# Computed formation energy, volume per atom and effective electron mass across crystals of four elements

The table below lists the formation energy, volume per atom and effective electron mass of 17 crystals of four elements, calculated with PBEsol in Quantum ESPRESSO 7.5.

```
crystal             formation energy (eV/atom)  volume per atom (Å³)  electron mass (mₑ)
Cs2Pb2Br5Cl (Fmm2)                     −1.4565                  38.2                0.22
K8TiPbO8 (P1)                          −1.7251                  19.5                0.78
Al3GaAs2P2 (Pm)                        −0.4589                  21.6                0.20
Cs2Pb2BrCl5 (Cmmm)                     −1.5348                  36.5                0.27
La2YSc3O9 (P3m1)                       −3.4300                  12.9                1.78
MgScGaO4 (R3m)                         −2.7606                  11.2                0.41
Y2InCu3O6 (C2/m)                       −1.9871                  14.6                0.76
AlGaInN3 (Imm2)                        −0.6598                  12.3                0.15
Mg4ZrHfO8 (C2/m)                       −3.0645                  11.7                1.16
GaInAg2O4 (P2/m)                       −1.1746                  13.2                0.31
Sc4GaInN6 (Pm)                         −1.3598                  11.1                0.44
HfCu2HgS4 (I-42m)                      −0.6503                  20.6                0.47
K2ZnS2O6 (R-3m)                        −1.6436                  13.5                0.53
AlInCu2O4 (P-3m1)                      −1.5542                  11.7                0.54
Li2CdSnS4 (Pmn2_1)                     −0.8725                  22.3                0.25
MgZn2SeS2 (P3m1)                       −0.9513                  21.3                0.16
GeSnSeS3 (P1)                          −0.3124                  26.3                0.29
```

Effective electron mass and formation energy tend to move in opposite directions here, with some exceptions. Against the tendency, HfCu2HgS4 shows a larger effective electron mass than Cs2Pb2Br5Cl (0.47 mₑ vs. 0.22 mₑ), while its formation energy is higher (−0.6503 eV/atom vs. −1.4565 eV/atom). Effective electron mass ranges from 0.15 mₑ for AlGaInN3 up to 1.78 mₑ for La2YSc3O9.